Screening crystals that contain yttrium by minimum direct gaps

Here we give the minimum direct gaps for 9 crystals that contain yttrium. These are calculated values, obtained with r2SCAN in VASP 6.6.1. Before these calculations, all structures were relaxed with a different method, PBE. Unlike the other columns, the mean atomic mass comes from the formula alone, not from the calculations.

```
crystal    structure  mean atomic mass (u)  minimum direct gap (eV)
YScInN3         I4mm                 48.45                    1.105
YAlO3           C2/m                 32.78                    4.552
YAlN2            R3m                 35.98                    2.894
YSc2InN4        P2/m                 43.71                    1.222
LaYBr3Cl3        P-6                 71.73                    3.905
LaYSc2O6      P4/mmm                 41.37                    3.032
RbYHf2O6      P4/mmm                 62.73                    3.905
YPbPTe        P4/mmm                113.67                    0.848
LuY2ScO6        P3m1                 49.37                    4.590
```

Knowing the mean atomic mass of a crystal in this set tells us little about its minimum direct gap. The minimum direct gap ranges from 0.848 eV for YPbPTe to 4.590 eV for LuY2ScO6.

If we split the table into crystals that contain oxygen and those that do not, the 4 in the first group have a mean minimum direct gap of 4.020 eV and the rest a mean of 1.995 eV. Compare YScInN3 (mean atomic mass 48.45 u, minimum direct gap 1.105 eV) with LuY2ScO6 (mean atomic mass 49.37 u, minimum direct gap 4.590 eV). The mean atomic mass nearly agrees, while the minimum direct gap does not.

Some of the crystals considered here exist only on paper, and calculations like these do not show which of them can be made.